**Calculated band gap and ionisation energy for sheets that contain zirconium**

For 6 sheets that contain zirconium, the band gap and ionisation energy given here were computed at the LDA level using VASP. The geometries were taken from an earlier relaxation performed with r2SCAN+D3(BJ).

```
crystal             form  band gap (eV)  ionisation energy (eV)
ZrSnS4      single layer           0.19                   6.718
ZrHf2TiS8       3 layers           0.53                   6.391
ZrHf3Se3S5      2 layers           0.55                   6.072
ZrSn2S6         2 layers           0.76                   6.763
Zr3Se2S4    single layer           0.84                   6.314
Zr2Hf3S10       2 layers           1.01                   6.537
```

Within this table, knowing the band gap of a crystal gives little indication of its ionisation energy. Splitting the table by whether the crystals contain hafnium gives mean ionisation energies of 6.333 eV for those 3 and 6.598 eV for the rest. Of all entries, ZrSn2S6 shows the highest ionisation energy (6.763 eV). At the other end stands ZrHf3Se3S5, with 6.072 eV.